This brief covers 10 films with (110) faces. For each, it gives band gap and ionisation energy. The values come from PBE calculations run in GPAW with local orbitals. All crystal structures come from an earlier relaxation with PBEsol.

| crystal | crystal structure | film | band gap (eV) | ionisation energy (eV) |
|---|---|---|---|---|
| NaBr(110) | rock salt | 8.4 Å | 3.6 | 6.0 |
| TiO2(110) | I4_1/amd | 10.7 Å | 2.3 | 6.9 |
| Ta2O5(110) | Cmmm | 11.1 Å | 2.2 | 6.5 |
| ZnSe(110) | zinc blende | 10.0 Å | 1.9 | 5.6 |
| GaCuSe2(110) | I-42d | 9.8 Å | 1.1 | 4.9 |
| TiS2(110) | I-42d | 5.7 Å | 1.0 | 6.4 |
| CuInS2(110) | I-42d | 7.8 Å | 0.8 | 4.9 |
| InCuSe2(110) | I-42d | 8.2 Å | 0.7 | 4.8 |
| CdSnAs2(110) | I-42d | 8.6 Å | 0.7 | 4.8 |
| ScAlIn2N4(110) | – | 9 Å, Al at the surface | 0.2 | 4.3 |

For ionisation energy, TiO2(110) leads with 6.9 eV. ScAlIn2N4(110) comes last with 4.3 eV. The ionisation energy and the band gap tend to rise together. Crystals with a higher ionisation energy mostly have a larger band gap. Ta2O5(110) and NaBr(110) form an exception. Ta2O5(110) has a higher ionisation energy (6.5 eV against 6.0 eV). Its band gap is smaller all the same (2.2 eV against 3.6 eV). Of the crystals listed, 3 contain indium. On average, their ionisation energy is 4.7 eV. For the others it is 5.9 eV.